The following table gives calculated minimum direct gap and effective electron mass for 10 crystals that contain cadmium. The calculations used r2SCAN and were carried out in VASP 6.6.1.

```
crystal       structure  minimum direct gap (eV)  electron mass (mₑ)
Cd5Hg2Te6Se        Imm2                     0.54               0.054
ZnCd3Te2Se2        Amm2                     0.90               0.095
ZnCd3PbTe4Se       C222                     1.08               0.204
Cd2Pb2TeSeS2       Amm2                     1.24               0.399
MgCd2Se3          I-4m2                     1.66               0.144
ZnCdGe2O6            R3                     2.76               0.236
Cs4CdPb3Br12      Im-3m                     2.83               0.301
TiCd2SnO6            R3                     2.94               0.360
Mg4ZnCdO6            Pm                     3.17               0.314
CdSiGeSnO7           P1                     3.23               0.323
```

In most rows, a larger minimum direct gap is paired with a larger effective electron mass. Treat this as a tendency, not a rule. A counterexample: Cs4CdPb3Br12 (minimum direct gap 2.83 eV, effective electron mass 0.301 mₑ) and Cd2Pb2TeSeS2 (minimum direct gap 1.24 eV, effective electron mass 0.399 mₑ). The minimum direct gap of Cs4CdPb3Br12 is larger, yet its effective electron mass is smaller. Group the rows into the 5 crystals that contain selenium and the rest. The first group has a mean minimum direct gap of 1.08 eV, the second a mean of 2.99 eV.